Using PBE0 in VASP, we calculated the band gaps of 8 crystals that contain selenium, and the results are listed below. For the record, PBEsol was used to relax the crystal structures before these values were calculated. Mean atomic mass needs no calculation of the crystal. It is fixed by the formula.

| crystal | structure | mean atomic mass (u) | band gap (eV) |
|---|---|---|---|
| MgSe | wurtzite | 51.64 | 4.31 |
| Na2MgSeS | I2_12_12_1 | 36.26 | 4.20 |
| Mg2SeS | P4/mmm | 39.91 | 3.81 |
| MgZn3Se2S2 | R3m | 55.31 | 3.46 |
| ScAl2InSe6 | R3 | 68.76 | 2.81 |
| ZnCdTeSe | R3m | 96.09 | 2.26 |
| OsSe2 | Pnnm | 116.06 | 1.67 |
| Tl5CuSe8 | P-42m | 122.66 | 0.83 |

The table spans band gap values from 0.83 eV for Tl5CuSe8 up to 4.31 eV for MgSe. On the whole, band gap and mean atomic mass pull in opposite directions here: where the band gap is larger, the mean atomic mass is usually lower. Exceptions exist. Take MgSe: its band gap, 4.31 eV, is larger than that of Na2MgSeS, 4.20 eV. Yet its mean atomic mass, 51.64 u, is higher than that of Na2MgSeS, 36.26 u.